# Computed net spin moment per atom and band gap on the k-point mesh of selected crystals that contain manganese

In the table, calculated values of the net spin moment per atom and band gap on the k-point mesh are given for 15 crystals that contain manganese. The calculations were performed with VASP at the PBE+U level. A gap below 0.1 eV counts as zero. Unlike the other quantities, the mean atomic mass follows from the composition alone and was not obtained from the calculations.

```json
[
  {"crystal": "Mn2Ga2O5 (Ima2)", "mean atomic mass (u)": 36.6, "net moment per atom (μB)": 0.000, "gap on the k-point mesh (eV)": 1.07},
  {"crystal": "NaMnTl2O3 (P4_2/mnm)", "mean atomic mass (u)": 76.4, "net moment per atom (μB)": 0.000, "gap on the k-point mesh (eV)": 0.75},
  {"crystal": "Mn2Os2O7 (Fd-3m)", "mean atomic mass (u)": 54.8, "net moment per atom (μB)": 0.719, "gap on the k-point mesh (eV)": 0.00},
  {"crystal": "NaMnHg2F7 (Imma)", "mean atomic mass (u)": 55.6, "net moment per atom (μB)": 0.000, "gap on the k-point mesh (eV)": 1.07},
  {"crystal": "MnZnSnO4 (Pnma)", "mean atomic mass (u)": 43.3, "net moment per atom (μB)": 0.000, "gap on the k-point mesh (eV)": 0.30},
  {"crystal": "V2MnFe2O8 (Cmce)", "mean atomic mass (u)": 30.5, "net moment per atom (μB)": 0.231, "gap on the k-point mesh (eV)": 2.18},
  {"crystal": "KHfMnF7 (Cmcm)", "mean atomic mass (u)": 40.6, "net moment per atom (μB)": 0.500, "gap on the k-point mesh (eV)": 4.85},
  {"crystal": "Li3Mn2F7 (C2/c)", "mean atomic mass (u)": 22.0, "net moment per atom (μB)": 0.000, "gap on the k-point mesh (eV)": 4.33},
  {"crystal": "K4MnSi2O7 (P-1)", "mean atomic mass (u)": 27.1, "net moment per atom (μB)": 0.357, "gap on the k-point mesh (eV)": 1.65},
  {"crystal": "K2MnCrF8 (P2_1/c)", "mean atomic mass (u)": 28.1, "net moment per atom (μB)": 0.583, "gap on the k-point mesh (eV)": 1.68},
  {"crystal": "Mn6FeSbO12 (Cm)", "mean atomic mass (u)": 35.0, "net moment per atom (μB)": 1.450, "gap on the k-point mesh (eV)": 0.00},
  {"crystal": "MnAs2F12 (I-42d)", "mean atomic mass (u)": 28.9, "net moment per atom (μB)": 0.333, "gap on the k-point mesh (eV)": 3.94},
  {"crystal": "Li2MnNiO4 (Imma)", "mean atomic mass (u)": 23.9, "net moment per atom (μB)": 0.125, "gap on the k-point mesh (eV)": 0.67},
  {"crystal": "V5MnO9F3 (Amm2)", "mean atomic mass (u)": 28.4, "net moment per atom (μB)": 0.611, "gap on the k-point mesh (eV)": 1.04},
  {"crystal": "Li2MnNiF7 (Imma)", "mean atomic mass (u)": 23.7, "net moment per atom (μB)": 0.545, "gap on the k-point mesh (eV)": 1.49}
]
```

A pair with closely matching mean atomic masses is formed by Mn2Os2O7 (54.8 u) and NaMnHg2F7 (55.6 u). Their net spin moments per atom are nevertheless clearly apart, at 0.719 μB and 0.000 μB. The mean atomic mass and the net spin moment per atom appear to be unrelated within this set. Whether all of these crystals can be made is not shown by calculations of this kind, and some of them exist only on paper.